The band gaps of 8 crystals of space group P-4m2 that contain nitrogen are shown below. They were computed with VASP 6.6.1 at the PBE0 level. The crystal structures had been relaxed with PBEsol before these calculations. Unlike the other values, the mean atomic mass follows directly from the formula.

```json
[
  {"crystal": "ScAlN2", "mean atomic mass (u)": 24.99, "band gap (eV)": 4.14},
  {"crystal": "GaAlN2", "mean atomic mass (u)": 31.18, "band gap (eV)": 4.91},
  {"crystal": "NaTiCuN2", "mean atomic mass (u)": 32.48, "band gap (eV)": 2.81},
  {"crystal": "KTiCuN2", "mean atomic mass (u)": 35.70, "band gap (eV)": 2.79},
  {"crystal": "YScN2", "mean atomic mass (u)": 40.47, "band gap (eV)": 3.66},
  {"crystal": "InAlN2", "mean atomic mass (u)": 42.45, "band gap (eV)": 3.00},
  {"crystal": "RbTiCuN2", "mean atomic mass (u)": 44.98, "band gap (eV)": 2.64},
  {"crystal": "YGaN2", "mean atomic mass (u)": 46.66, "band gap (eV)": 2.35}
]
```

Among these crystals, the band gap is largest for GaAlN2 and smallest for YGaN2. The values are 4.91 eV and 2.35 eV. Most crystals with a higher mean atomic mass show a smaller band gap. Compare YScN2 and NaTiCuN2. The mean atomic mass is 40.47 u for YScN2 and 32.48 u for NaTiCuN2. The band gap is 3.66 eV for YScN2 and 2.81 eV for NaTiCuN2. So YScN2 has the higher mean atomic mass but the larger band gap. The 3 crystals that contain aluminium have a mean band gap of 4.02 eV. The others have a mean of 2.85 eV.